The table below lists Poisson's ratio and formation energy for 13 crystals that contain sulfur, all calculated with PET-OMat-S+D3(BJ) in UPET 0.3.1.

| crystal | structure | Poisson's ratio | formation energy (eV/atom) |
|---|---|---|---|
| HfSeS | Cm | 0.21 | -1.52 |
| ZrHfSi2S2 | Imma | 0.20 | -1.36 |
| Al3Se2S | Cm | 0.25 | -0.73 |
| Al6Se5S | Cm | 0.25 | -0.69 |
| CsInP2S6 | Imm2 | 0.23 | -0.58 |
| In5CuSe4S4 | Cmm2 | 0.28 | -0.54 |
| Sn3SeS5 | Cm | 0.26 | -0.51 |
| Sn4Se3S5 | P3m1 | 0.26 | -0.47 |
| CdHgS2 | P3m1 | 0.38 | -0.44 |
| PtSnSe2S2 | C2/m | 0.26 | -0.42 |
| In4Cu4Te3SeS4 | P1 | 0.34 | -0.35 |
| GeSeS | P3m1 | 0.30 | -0.24 |
| In4Sb4Te10SeS | P1 | 0.36 | -0.21 |

The Poisson's ratio and the formation energy mostly rise together in this table. Against the trend, CdHgS2 combines a higher Poisson's ratio than GeSeS (0.38 versus 0.30) with a lower formation energy (-0.44 eV/atom versus -0.24 eV/atom). Between HfSeS, at -1.52 eV/atom, and In4Sb4Te10SeS, at -0.21 eV/atom, lie all other formation energies of the table.